# Table of formation energy, density and mean nearest-neighbour distance for crystals that contain scandium

We calculate the formation energy, density and mean nearest-neighbour distance of 12 crystals that contain scandium. We use RPBE and run the calculations in SIESTA 5.4.2. The table below shows the results. We list the mean atomic mass for comparison. It comes from the formula, not from the calculations.

| crystal | formation energy (eV/atom) | density (g/cm³) | mean nearest-neighbour distance (Å) | mean atomic mass (u) |
|---|---|---|---|---|
| Lu2ScTl9 (P-3m1) | -0.032 | 11.0 | 3.39 | 186.19 |
| Lu2ScZn9 (P-3m1) | -0.213 | 7.5 | 2.92 | 81.94 |
| La3ScN (Pm-3m) | -0.508 | 5.5 | 2.83 | 95.14 |
| Sc3GaC (Pm-3m) | -0.713 | 3.9 | 2.45 | 43.32 |
| Sc2GeTe4 (Cmme) | -0.809 | 5.2 | 2.96 | 96.13 |
| ScSi (Cmcm) | -0.829 | 3.3 | 2.62 | 36.52 |
| Sc3In2N5 (C2/m) | -1.006 | 5.8 | 2.27 | 43.45 |
| ScAlN2 (R3m) | -1.448 | 3.2 | 1.97 | 24.99 |
| ScAlN2 (I4_1/amd) | -1.478 | 4.0 | 2.06 | 24.99 |
| ScAlN2 (Pna2_1) | -1.537 | 3.3 | 1.96 | 24.99 |
| CsScWMoO8 (P3m1) | -2.476 | 3.6 | 1.96 | 48.80 |
| ScTaO4 (P2/c) | -3.109 | 6.6 | 1.97 | 48.32 |

The table shows a trend. The mean atomic mass is usually higher in crystals whose density is higher. Sc2GeTe4 has a density of 5.2 g/cm³ and a mean atomic mass of 96.13 u. ScTaO4 has a higher density, 6.6 g/cm³. Its mean atomic mass, 48.32 u, is nonetheless lower. This pair goes against the trend. Sc2GeTe4 has heavier atoms than ScTaO4, but it is still less dense. The reason is space: 30.887 Å³ per atom for Sc2GeTe4, 12.149 Å³ for ScTaO4. With density as mass over volume per atom, the larger volume wins. We see the same break with Sc3In2N5 and CsScWMoO8. For Sc3In2N5, the density is 5.8 g/cm³ and the mean atomic mass is 43.45 u. For CsScWMoO8, the density is 3.6 g/cm³ and the mean atomic mass is 48.80 u. So Sc3In2N5 has the higher density, yet its mean atomic mass is lower. Each atom of CsScWMoO8 occupies more space than one of Sc3In2N5, at 22.389 Å³ against 12.473 Å³. This explains the lower density of CsScWMoO8, even though its atoms are heavier. Group the crystals. Those that contain aluminium (3 of them) average 3.5 g/cm³ in density. The remaining ones average 5.8 g/cm³.